Comparing films that contain gold by band gap, ionisation energy and electron affinity

The table brings together 13 films that contain gold and their band gap, ionisation energy and electron affinity, every figure the result of a calculation with PBEsol, run in VASP 6.6.1.

| crystal | crystal structure | film | band gap (eV) | ionisation energy (eV) | electron affinity (eV) |
|---|---|---|---|---|---|
| Au2O3(010) | Fdd2 | 9.6 Å | 0.20 | 6.5 | 6.3 |
| LuAuSn(110) | half-Heusler | 4.6 Å | 0.24 | 3.9 | 3.6 |
| AlAuTe2(11-20) | P3m1 | 6.6 Å | 0.47 | 5.2 | 4.7 |
| InAu3O2(0001) | R-3m | 6.8 Å | 0.48 | 4.8 | 4.3 |
| Ca2AuN(110) | Cmcm | 3.4 Å | 0.58 | 2.6 | 2.0 |
| LiAuF6(10-10) | R-3 | 5.8 Å | 0.72 | 8.3 | 7.6 |
| AgAuTe(100) | Cmcm | 6.6 Å | 0.77 | 4.9 | 4.2 |
| AgAuS(100) | Cmcm | 6.7 Å | 0.79 | 5.2 | 4.4 |
| Cu4Au2S3(001) | – | 8 Å, Au at the surface | 0.86 | 4.8 | 3.9 |
| InAuTe2(11-20) | P3m1 | 9.1 Å | 0.89 | 5.1 | 4.2 |
| RbAuO2(100) | Cmcm | 9.4 Å | 1.08 | 3.6 | 2.5 |
| RbAuS(100) | Cmcm | 13.2 Å | 1.85 | 4.3 | 2.5 |
| Li3AuS2(010) | Ibam | 16.9 Å | 1.97 | 4.1 | 2.1 |

As a loose trend, the ionisation energy is higher in those crystals whose electron affinity is larger. The trend is not without exceptions. The electron affinity of LuAuSn(110) is larger than that of RbAuS(100), 3.6 eV compared with 2.5 eV, but the ionisation energy of LuAuSn(110) is lower: 3.9 eV against 4.3 eV. LiAuF6(10-10) has the largest electron affinity in the table, 7.6 eV, and Ca2AuN(110) the smallest electron affinity, 2.0 eV.